Computed distance to the site's neighbours, density of states near the Fermi level and maximum atomic spin moment for point defects in crystals that contain cobalt

The data set covers 12 point defects in crystals that contain cobalt. For each of them it gives the distance to the site's neighbours, density of states near the Fermi level and maximum atomic spin moment, calculated with r2SCAN using the unnamed plane-wave code.

<table>
<tr><th>crystal</th><th>crystal structure</th><th>defect</th><th>mean distance to neighbours (Å)</th><th>DOS within 0.4 eV of the Fermi level (states/eV per atom)</th><th>max. spin moment of an atom (μB)</th></tr>
<tr><td>Mn3Co3Pt2</td><td>P4mm</td><td>25% Au</td><td>2.67</td><td>0.61</td><td>3.9</td></tr>
<tr><td>AlFeCo2</td><td>Heusler</td><td>Mn-doped, cell of 32 atoms</td><td>2.52</td><td>0.30</td><td>3.3</td></tr>
<tr><td>MnCo2Si</td><td>Heusler</td><td>Sb-doped, cell of 32 atoms</td><td>2.51</td><td>0.29</td><td>3.3</td></tr>
<tr><td>MnGaCo2</td><td>Heusler</td><td>Pb-doped, cell of 32 atoms</td><td>2.57</td><td>0.79</td><td>3.2</td></tr>
<tr><td>CoCu2Ag</td><td>P3m1</td><td>11.1% Fe</td><td>2.67</td><td>0.45</td><td>3.2</td></tr>
<tr><td>Fe6Co6NiPt</td><td>P4mm</td><td>16.7% Ru</td><td>2.73</td><td>0.64</td><td>3.1</td></tr>
<tr><td>FeCo</td><td>CsCl type</td><td>6.25% Sc</td><td>2.55</td><td>0.39</td><td>3.1</td></tr>
<tr><td>Al3FeCo4</td><td>Im-3m</td><td>Pt-doped, cell of 32 atoms</td><td>2.52</td><td>0.41</td><td>2.9</td></tr>
<tr><td>Fe2CoGe</td><td>F-43m</td><td>Al-doped, cell of 32 atoms</td><td>2.48</td><td>0.65</td><td>2.9</td></tr>
<tr><td>Co3Rh</td><td>Cu3Au type</td><td>Au-doped, cell of 32 atoms</td><td>2.61</td><td>0.77</td><td>2.1</td></tr>
<tr><td>CoSi</td><td>CsCl type</td><td>Mn-doped, cell of 32 atoms</td><td>2.37</td><td>0.25</td><td>1.0</td></tr>
<tr><td>Al2GaCo3</td><td>P4/mmm</td><td>Pb-doped, cell of 24 atoms</td><td>2.58</td><td>0.43</td><td>0.7</td></tr>
</table>

At the top end of the maximum atomic spin moment range stands Mn3Co3Pt2 with 25% Au with 3.9 μB. The bottom end is Pb-doped Al2GaCo3 with 0.7 μB. No clear connection between distance to the site's neighbours and maximum atomic spin moment can be seen in these data. Averaged over the 3 crystals that contain manganese, the maximum atomic spin moment is 3.5 μB, against 2.5 μB for the rest. With distance to the site's neighbours values of 2.57 Å and 2.58 Å, Pb-doped MnGaCo2 and Pb-doped Al2GaCo3 are almost alike in this respect. Their maximum atomic spin moment, however, differs clearly, at 3.2 μB and 0.7 μB.